# Films with (110) faces that contain sulfur: calculated ionisation energy, minimum direct gap and electron affinity

The table below lists the ionisation energy, minimum direct gap and electron affinity of 6 films with (110) faces that contain sulfur, calculated with HSE03 in VASP. Structural relaxation preceded these calculations and was performed with PBEsol.

| crystal | crystal structure | film | ionisation energy (eV) | minimum direct gap (eV) | electron affinity (eV) |
|---|---|---|---|---|---|
| CaS(110) | rock salt | 10.0 Å | 4.769 | 2.766 | 2.00 |
| Pb2TeS(110) | P4/mmm | 6.3 Å | 4.528 | 1.159 | 3.37 |
| Sn2SeS(110) | – | 8 Å, S at the surface | 4.703 | 1.096 | 3.70 |
| HgS(110) | zinc blende | 12.5 Å | 5.949 | 1.048 | 4.90 |
| TiS2(110) | I-42d | 9.5 Å | 6.914 | 1.923 | 5.00 |
| TiSnS4(110) | Imma | 7.5 Å | 6.484 | 1.206 | 5.28 |

Crystals with a larger electron affinity tend to have a higher ionisation energy as well. One counterexample is Pb2TeS(110), whose electron affinity of 3.37 eV is larger than that of CaS(110) (2.00 eV). Its ionisation energy of 4.528 eV is nevertheless lower than the 4.769 eV found for CaS(110). The electron affinity ranges from 2.00 eV for CaS(110) to 5.28 eV for TiSnS4(110).